Using LAK as implemented in VASP, we obtain the band gaps of 6 crystals of space group R-3m that contain nitrogen, shown in the table. A relaxation with PBEsol provides the crystal structures used here. Only the mean atomic mass derives from the formula itself, not from the calculations.

```
crystal   mean atomic mass (u)  band gap (eV)
Si3Ge3N8                 29.59            3.6
YSc4N5                   33.88            0.5
Sc3In2N5                 43.45            1.8
Zr2CN                    52.12            0.0
Hf2CN                    95.75            0.0
Hf2Ta3N5                 96.99            0.0
```

The data show a broad trend in which the mean atomic mass is lower where the band gap is larger. The tendency does not hold for Sc3In2N5 and YSc4N5. With a band gap of 1.8 eV, Sc3In2N5 exceeds YSc4N5 (0.5 eV) in this respect, but its mean atomic mass of 43.45 u is higher than that of YSc4N5, which is 33.88 u.